### Change in volume per atom, distance to the site's neighbours and maximum gap near the Fermi level in point defects in crystals that contain sulfur

This table gives change in volume per atom, distance to the site's neighbours and maximum gap near the Fermi level for 15 point defects in crystals that contain sulfur, all values calculated with LDA in CP2K.

| crystal | crystal structure | defect | change in volume (%) | mean distance to neighbours (Å) | max. gap near the Fermi level (eV) |
|---|---|---|---|---|---|
| Mo2TeSeS2 | P3m1 | Bi-doped, cell of 24 atoms | 1.302 | 2.8148 | 0.202 |
| ZnCu2GeS4 | I-42m | In-doped, cell of 40 atoms | 2.284 | 2.4816 | 0.250 |
| Sn2S3 | Pnma | 6.25% Bi | 0.676 | 2.7307 | 0.251 |
| SnS2 | CdI2 type | Bi-doped, cell of 27 atoms | 2.570 | 2.9223 | 0.263 |
| Ge4SnTe4S | R3m | I-doped, cell of 30 atoms | 0.560 | 3.0127 | 0.264 |
| GeSnSe2S2 | Pm | Bi-doped, cell of 24 atoms | 2.593 | 2.7741 | 0.277 |
| Ga4In4Se7S | P3m1 | 8.33% Zn | -1.349 | 2.4116 | 0.285 |
| Ga2TeS | P-6m2 | 6.25% Zn, +1.5% biaxial strain in the (0001) plane | -0.695 | 2.5324 | 0.312 |
| Cd4Se3S | Pm | 8.33% As | -0.227 | 2.5533 | 0.349 |
| MoSeS | R3m | 25% Cl | -1.991 | 2.4715 | 0.479 |
| Sb2S3 | Pnma | 8.33% P | -0.749 | 2.5930 | 0.654 |
| Zn2GaCuS4 | I-42m | 12.5% Br | 5.159 | 2.5687 | 0.803 |
| Zn2SeS | I-42m | 12.5% P | 0.064 | 2.2879 | 1.348 |
| ZnAl2S4 | I-4 | 25% Ge | 2.236 | 2.3729 | 1.395 |
| ZnAlPS | R3m | B-doped, cell of 64 atoms | -1.311 | 2.0081 | 1.800 |

Crystals with a larger distance to the site's neighbours generally have a smaller maximum gap near the Fermi level. Zn2GaCuS4 with 12.5% Br departs from this: its distance to the site's neighbours is larger than that of Ga4In4Se7S with 8.33% Zn (2.5687 Å against 2.4116 Å), yet its maximum gap near the Fermi level is larger (0.803 eV against 0.285 eV). Among these crystals the distance to the site's neighbours is largest for I-doped Ge4SnTe4S (3.0127 Å) and smallest for B-doped ZnAlPS (2.0081 Å).